Crystals that contain beryllium and their minimum direct gaps

We calculated the minimum direct gaps of 6 crystals that contain beryllium with LDA. The runs were done in Quantum ESPRESSO 7.5. The table shows the results. Before these calculations, the structures were relaxed with PBE. Note on the mean atomic mass: it is taken from the formula. It was not calculated.

```
crystal      structure  minimum direct gap (eV)  mean atomic mass (u)
Be2HgS3         P6_3mc                    0.872                    52
ZnBeTeS            R3m                    0.811                    59
MgBeO2            P3m1                    4.433                    16
Zn3Be3Se2S4         Cm                    2.611                    42
LiBeAs          P4/nmm                    1.283                    30
ZnBeCdS3          P3m1                    1.497                    47
```

The mean atomic mass and the minimum direct gap tend to move in opposite directions. A higher mean atomic mass mostly goes with a smaller minimum direct gap. The tendency does not hold for Zn3Be3Se2S4 and LiBeAs. The mean atomic mass of Zn3Be3Se2S4 is higher (42 u, against 30 u for LiBeAs). Its minimum direct gap is larger (2.611 eV, against 1.283 eV).